Results for films with (100) faces: density of states near the Fermi level and surface energy

Listed below are 19 films with (100) faces with their density of states near the Fermi level and surface energy. All values were calculated with PBEsol, using GPAW.

| crystal | crystal structure | film | DOS within 0.2 eV of the Fermi level (states/eV per atom) | surface energy (J/m²) |
|---|---|---|---|---|
| Al3Cu2Ir(100) | Cmmm | 6.3 Å | 0.33 | 1.412 |
| SrSnP(100) | P4/nmm | 4.3 Å | 0.35 | 0.727 |
| In4Au(100) | C2/m | 6.0 Å | 0.47 | 0.525 |
| CoPdGe2(100) | P2_1 | 14.3 Å | 0.49 | 1.173 |
| YNiSi3(100) | Cmmm | 5.8 Å | 0.50 | 1.755 |
| NiCu3Ag2(100) | C2/m | 11.9 Å | 0.52 | 1.494 |
| TaWSi4(100) | C2/m | 8.0 Å | 0.55 | 2.417 |
| HfTiSi2Ge2(100) | C2 | 6.5 Å | 0.58 | 1.807 |
| TiWSi2Ge2(100) | C2 | 4.2 Å | 0.60 | 1.612 |
| Ta3Ga2(100) | P4/mbm | 10.2 Å | 0.66 | 2.917 |
| SrPd2Ge2(100) | I4/mmm | 4.4 Å | 0.69 | 1.007 |
| HfGeTe(100) | P4/nmm | 5.8 Å | 0.76 | 1.448 |
| MnCoSi(100) | Pnma | 8.4 Å | 0.77 | 2.614 |
| CuW(100) | P4/nmm | 7.9 Å | 0.87 | 2.856 |
| TaNb(100) | Cmmm | 9.8 Å | 0.90 | 2.666 |
| Ti2Mo2CN(100) | Imm2 | 6.3 Å | 0.93 | 2.243 |
| HfCo2Si2(100) | I4/mmm | 7.4 Å | 0.97 | 2.880 |
| Rh5Ru(100) | C2/m | 17.0 Å | 1.20 | 2.663 |
| TiNb(100) | Cmmm | 8.1 Å | 1.31 | 2.146 |

TiNb(100) has the highest density of states near the Fermi level in the table, at 1.31 states/eV per atom, and Al3Cu2Ir(100) the lowest, at 0.33 states/eV per atom. As a rule, though with exceptions, a crystal with a higher density of states near the Fermi level here also has a higher surface energy. One exception: TiNb(100) has a higher density of states near the Fermi level than Ta3Ga2(100), 1.31 states/eV per atom against 0.66 states/eV per atom, but a lower surface energy, 2.146 J/m² against 2.917 J/m². For HfGeTe(100) and MnCoSi(100) the density of states near the Fermi level is nearly equal, 0.76 states/eV per atom against 0.77 states/eV per atom, whilst the surface energy is 1.448 J/m² against 2.614 J/m².